Crystals of three elements: degree of spin polarisation near the Fermi level and density of states near the Fermi level

For 14 crystals of three elements, the degree of spin polarisation near the Fermi level and density of states near the Fermi level were calculated with r2SCAN, using GPAW, and the results are collected in the table. Lattice and atomic positions were taken from an earlier relaxation carried out with PBEsol. The column of mean atomic mass comes from the formula, not from the calculations.

\begin{tabular}{lrrrr}
\hline
crystal & structure & mean atomic mass (u) & degree of spin polarisation (\%) & DOS within 0.2 eV of the Fermi level (states/eV per atom) \\
\hline
Al2FeB6 & C2/m & 19 & 4.8 & 0.163 \\
LaFeO3 & R-3c & 49 & 41.9 & 0.327 \\
Mn3GaC & Pm-3m & 49 & 54.6 & 0.821 \\
TiAl2Ru & Heusler & 51 & 74.9 & 0.934 \\
Co2SiGe & Pmn2\_1 & 55 & 2.7 & 0.264 \\
FeCoNi2 & Heusler & 58 & 70.5 & 0.885 \\
TiCoGe & P-62m & 60 & 16.8 & 0.606 \\
CoNi2Cu & P2/m & 60 & 66.7 & 0.890 \\
MnGaCo2 & Heusler & 61 & 27.3 & 0.584 \\
MnCuAs & Pmm2 & 64 & 6.8 & 0.413 \\
MnCoSb & half-Heusler & 79 & 72.8 & 0.560 \\
HfCoSi & half-Heusler & 89 & 68.8 & 0.875 \\
FeCo2Pt & Pmm2 & 92 & 63.3 & 0.736 \\
Mn2Co3Au3 & P-4m2 & 110 & 51.4 & 0.522 \\
\hline
\end{tabular}

Of all crystals in the table, TiAl2Ru has the highest degree of spin polarisation near the Fermi level, at 74.9 %, and Co2SiGe the lowest, at 2.7 %. Crystals with a higher density of states near the Fermi level tend to have a higher degree of spin polarisation near the Fermi level as well. Mn3GaC and MnCoSb go against this tendency: Mn3GaC has the higher density of states near the Fermi level (0.821 states/eV per atom against 0.560 states/eV per atom), yet its degree of spin polarisation near the Fermi level is lower, 54.6 % against 72.8 %.